Calculated shear modulus and mean nearest-neighbour distance of crystals of space group Pm-3m that contain oxygen

Using VASP 6.6.1 with PBEsol, we computed the shear modulus and mean nearest-neighbour distance of 15 crystals of space group Pm-3m that contain oxygen, and the table reports the results. The mean atomic mass in the table is not a result of the calculations but follows directly from the formula.

| crystal | mean atomic mass (u) | shear modulus (GPa) | mean nearest-neighbour distance (Å) |
|---|---|---|---|
| Sr4SeO3 | 60 | 46 | 2.75 |
| Ca4S3O | 34 | 46 | 2.74 |
| La3InO | 110 | 40 | 2.71 |
| Ba3CdO4 | 74 | 37 | 2.67 |
| Ca3PbO | 69 | 48 | 2.60 |
| Y3InO | 80 | 53 | 2.55 |
| Sr3MgO4 | 44 | 65 | 2.49 |
| Na8SO3 | 22 | 24 | 2.49 |
| Sr3NiO4 | 48 | 54 | 2.48 |
| SrCa3O4 | 34 | 73 | 2.44 |
| CaCd3O4 | 55 | 58 | 2.36 |
| Ca3MgO4 | 26 | 86 | 2.34 |
| Sc3GaO | 44 | 75 | 2.33 |
| Mg4SeO3 | 28 | 79 | 2.32 |
| MgNi3O4 | 33 | 96 | 2.07 |

The highest shear modulus in the table belongs to MgNi3O4 (96 GPa), and the lowest to Na8SO3 (24 GPa). A larger mean nearest-neighbour distance is mostly accompanied by a lower shear modulus in this set, though not in every case. Compared with Na8SO3, Sr4SeO3 has a larger mean nearest-neighbour distance (2.75 Å versus 2.49 Å) but a shear modulus that is higher (46 GPa versus 24 GPa), contrary to the general tendency.